### Minimum optical phonon frequency and lattice parameter a of crystals of space group P4mm, calculated values

The table lists the minimum optical phonon frequency and lattice parameter a of 6 crystals of space group P4mm, calculated with optB88-vdW in SIESTA. The mean atomic mass requires no calculation beyond the formula and is given for reference.

| crystal | min. optical phonon at Γ (cm⁻¹) | a (Å) | mean atomic mass (u) |
|---|---|---|---|
| HfPbO3 | -48.16 | 4.1485 | 87 |
| PbTiO3 | 88.84 | 3.9299 | 61 |
| ZnSnO2 | 161.08 | 3.9298 | 54 |
| CuSnO2 | 154.34 | 3.9025 | 54 |
| Ca2H2BrCl | 109.87 | 3.8415 | 33 |
| Zn2Ni2SbAs | 90.87 | 3.6352 | 74 |

In general, the mean atomic mass is lower where the minimum optical phonon frequency is higher, although the trend is not strict. ZnSnO2 and Ca2H2BrCl run against this tendency. The minimum optical phonon frequency of ZnSnO2 is higher (161.08 cm⁻¹ against 109.87 cm⁻¹), yet its mean atomic mass is higher (54 u against 33 u). Among the crystals listed, ZnSnO2 has the highest minimum optical phonon frequency (161.08 cm⁻¹) and HfPbO3 the lowest (-48.16 cm⁻¹).

The phonon frequencies are tabulated with imaginary values shown as negative numbers. Any negative entry therefore signals that the structure, as given, is not stable.